**Computed defect formation energy and maximum shift of a host atom of selected germanium vacancies**

The following table gives calculated defect formation energy and maximum shift of a host atom for 18 germanium vacancies. The calculations used PBE and were carried out with VASP.

```
crystal    crystal structure                                                defect  defect formation energy (eV)  max. shift of a host atom (Å)
Mg4SiGe               P4/mmm                          Ge vacancy, cell of 23 atoms                          2.29                           0.05
Ni6SiGe               P4/mmm                          Ge vacancy, cell of 31 atoms                          3.00                           0.06
Ge3SnO8                 Cmmm            Ge vacancy (site 1 of 2), cell of 23 atoms                         10.58                           0.13
SiGe3O8                 Immm            Ge vacancy (site 1 of 2), cell of 35 atoms                         10.53                           0.14
Si3Ge3N8                  C2            Ge vacancy (site 1 of 2), cell of 27 atoms                          7.74                           0.16
Si2GeC3                 P3m1                          Ge vacancy, cell of 23 atoms                          5.84                           0.18
WSiGe                   I4mm                          Ge vacancy, cell of 26 atoms                          1.74                           0.23
GeSnO4                  Cmmm                          Ge vacancy, cell of 23 atoms                         10.92                           0.26
Ge3N4                   P31c            Ge vacancy (site 2 of 2), cell of 27 atoms                          8.92                           0.32
Ge                   diamond                          Ge vacancy, cell of 31 atoms                          2.43                           0.33
Si5Ge3                   R3m            Ge vacancy (site 2 of 3), cell of 31 atoms                          3.01                           0.35
ZnGeAsN                 P3m1                          Ge vacancy, cell of 35 atoms                          2.73                           0.37
Si2Ge3C                 P3m1  Ge vacancy (next to 3 Ge and 1 Si), cell of 23 atoms                          1.46                           0.37
MgZnGe2O6                 R3            Ge vacancy (site 1 of 2), cell of 39 atoms                          9.88                           0.38
SiGeSn                  P3m1  Ge vacancy (next to 1 Ge and 3 Sn), cell of 35 atoms                          1.08                           0.46
Si5Ge2                  R-3m  Ge vacancy (next to 1 Ge and 3 Si), cell of 41 atoms                          3.27                           0.56
Si7Ge3                   R3m            Ge vacancy (site 3 of 3), cell of 29 atoms                          3.48                           0.61
GeO2                P4_32_12                          Ge vacancy, cell of 23 atoms                          6.32                           0.62
```

The maximum shift of a host atom ranges from 0.05 Å for the Ge vacancy in Mg4SiGe to 0.62 Å for the Ge vacancy in GeO2. The values of the defect formation energy and of the maximum shift of a host atom appear unrelated across these crystals. Although their defect formation energy is almost equal, 3.00 eV for the Ge vacancy in Ni6SiGe and 3.01 eV for the Ge vacancy in Si5Ge3, the maximum shift of a host atom differs markedly: 0.06 Å against 0.35 Å.

Only neutral defects are included, and the energies assume that atoms are exchanged with the pure elements.